# Computed defect formation energy and density of states near the Fermi level for a set of point defects in crystals that contain niobium

For 16 point defects in crystals that contain niobium, the defect formation energy and density of states near the Fermi level were calculated with PBEsol using VASP, and the results are given below.

| crystal | crystal structure | defect | defect formation energy (eV) | DOS within 0.4 eV of the Fermi level (states/eV per atom) |
|---|---|---|---|---|
| TaNb2N3 | P-6m2 | C interstitial, cell of 25 atoms | 5.833 | 0.21 |
| NbW3 | P4/mmm | Nb vacancy, cell of 31 atoms | 4.857 | 0.56 |
| Ta5NbN6 | P-6 | Ta vacancy (site 3 of 4), cell of 35 atoms | 4.174 | 0.20 |
| TaNb4N5 | P-6m2 | Ta vacancy, cell of 39 atoms | 3.925 | 0.22 |
| Ti2NbCo8W | Pmm2 | Ti vacancy (next to 12 Co, 2 Nb and 2 Ti), cell of 23 atoms | 3.228 | 1.47 |
| Ti2Nb2CN3 | Cmmm | N vacancy (next to 2 Nb and 4 Ti), cell of 31 atoms | 2.043 | 0.37 |
| TaNbC2 | P-6m2 | C vacancy (next to 3 Nb and 2 Ta), cell of 31 atoms | 1.611 | 0.40 |
| TaNbSi2C4 | P3m1 | Ta interstitial, cell of 33 atoms | 1.470 | 0.30 |
| TiTaNbO6 | C2/m | Ta-on-Ti antisite, cell of 36 atoms | 1.216 | 0.27 |
| ZrNbCN | P4/mmm | O interstitial, cell of 33 atoms | 0.968 | 0.35 |
| NbPd3 | I4/mmm | Nb-on-Pd antisite (site 2 of 2), cell of 36 atoms | 0.911 | 0.63 |
| HfTi2NbO8 | Cm | Ti interstitial, cell of 37 atoms | 0.460 | 0.37 |
| Nb2PtRu | P4/mmm | Ru-on-Nb antisite, cell of 32 atoms | 0.053 | 0.77 |
| NbVN2 | Pmm2 | V-on-Nb antisite, cell of 32 atoms | -0.050 | 0.19 |
| TiNbPb2O6 | P4/mmm | Ti-on-Pb antisite, cell of 30 atoms | -1.122 | 0.30 |
| BaSrNb2O6 | Fm-3m | O interstitial, cell of 31 atoms | -1.802 | 0.22 |

No clear relation between the defect formation energy and the density of states near the Fermi level is seen in this table. A mean defect formation energy of -0.312 eV is obtained for the 4 crystals that contain oxygen, compared with 2.419 eV for the others.